Results for crystals that contain lithium: band gaps

For this part of the work we calculated the band gaps of 12 crystals that contain lithium, using PBE as implemented in FLEUR MaX-R8.1, and the results are collected in the table below. The geometries entering these calculations come from an earlier relaxation with PBEsol. The column for mean atomic mass is derived from the formulas alone and required no calculation.

| crystal | band gap (eV) | mean atomic mass (u) |
|---|---|---|
| LiZr (P4/nmm) | 0.0 | 49 |
| LiNbF6 (R-3) | 5.5 | 27 |
| LiZnN (half-Heusler) | 0.7 | 29 |
| Li2HfMoO4 (P-6m2) | 0.0 | 44 |
| Li3Ag3I5Br (P3m1) | 1.5 | 88 |
| LiYSi (P-62m) | 0.0 | 41 |
| LiHF2 (R-3m) | 8.3 | 11 |
| LiScO2 (I4_1/amd) | 4.0 | 21 |
| LiTiAg2 (Heusler) | 0.0 | 68 |
| Li2WGeO6 (P4/m) | 1.8 | 37 |
| NaLi2AgCl4 (R3m) | 3.2 | 36 |
| LiBiO3 (R-3) | 1.3 | 53 |

In most cases, the crystals whose band gap is larger are those whose mean atomic mass is lower. This tendency does not hold everywhere. Li3Ag3I5Br has a larger band gap than LiYSi (1.5 eV against 0.0 eV), yet its mean atomic mass of 88 u is higher than the 41 u of LiYSi.

Calculations with PBE typically underestimate band gaps relative to measurement.